## A table of maximum atomic spin moment and degree of spin polarisation near the Fermi level for crystals that contain vanadium

Consider the 12 crystals that contain vanadium in the table below, whose maximum atomic spin moment and degree of spin polarisation near the Fermi level have been obtained from r2SCAN+rVV10 calculations run in VASP. The calculations were done on structures relaxed beforehand with a separate method, PBEsol. The mean atomic mass is simply obtained from the formula of each crystal, not from the calculations.

```
crystal          structure  max. spin moment of an atom (μB)  degree of spin polarisation (%)  mean atomic mass (u)
Sr2VBiO6            P4/mmm                               0.9                            39.20                 53.12
SrNdV2O5            P4/mmm                               2.8                            83.06                 45.97
VTeO                Pmn2_1                               2.0                            52.51                 64.85
NdV2PbO5            P4/mmm                               2.8                            81.41                 59.26
YVO3                  Imma                               1.8                           100.00                 37.57
BaNdV2O5            P4/mmm                               2.8                            78.79                 51.49
VPtTe4                P2/m                               1.8                            24.68                126.07
LuVO3                 Imma                               1.8                           100.00                 54.78
VIn3O6                  R3                               1.8                            81.10                 49.14
NdVO3     cubic perovskite                               3.1                            99.67                 48.64
V2Te2S               P-6m2                               2.0                            63.50                 77.83
VO2                 rutile                               1.1                           100.00                 27.65
```

The mean atomic mass and the degree of spin polarisation near the Fermi level tend to move in opposite directions: where the mean atomic mass is higher, the degree of spin polarisation near the Fermi level is usually lower. One exception is LuVO3 compared with SrNdV2O5. Its mean atomic mass of 54.78 u exceeds the 45.97 u of SrNdV2O5, while its degree of spin polarisation near the Fermi level of 100.00 % is higher than the 83.06 % of SrNdV2O5. A second exception appears when NdV2PbO5 is compared with Sr2VBiO6. NdV2PbO5 has the higher mean atomic mass (59.26 u against 53.12 u), yet its degree of spin polarisation near the Fermi level of 81.41 % is higher than the 39.20 % found for Sr2VBiO6.